Crystals of space group Cmmm that contain ruthenium: mean nearest-neighbour distance, density of states near the Fermi level and density

Below you'll find the mean nearest-neighbour distance, density of states near the Fermi level and density of 10 crystals of space group Cmmm that contain ruthenium. Everything was calculated in VASP at the PBEsol level.

```
crystal	mean nearest-neighbour distance (Å)	DOS within 0.2 eV of the Fermi level (states/eV per atom)	density (g/cm³)
CoRu	2.5077	1.6	10.761
Co2RhRu	2.5448	1.4	11.311
TiRu2	2.6253	1.2	9.861
Ag3Ru	2.7253	0.8	11.108
TiRuS4	2.3267	0.6	4.276
VRuO4	1.9013	0.6	6.044
LaGdRu4Si4	2.5329	0.5	7.999
Al4CoNiRu2	2.5109	0.5	7.152
NbAl2Ru3	2.6089	0.4	8.916
Al2NiRu	2.5057	0.2	7.109
```

Roughly speaking, crystals with a higher density tend to have a larger mean nearest-neighbour distance too. One exception is CoRu against LaGdRu4Si4: CoRu has the higher density (10.761 g/cm³ versus 7.999 g/cm³), but its mean nearest-neighbour distance is smaller, 2.5077 Å versus 2.5329 Å. Of all the crystals listed, Ag3Ru comes out with the largest mean nearest-neighbour distance, 2.7253 Å, while VRuO4 has the smallest, 1.9013 Å.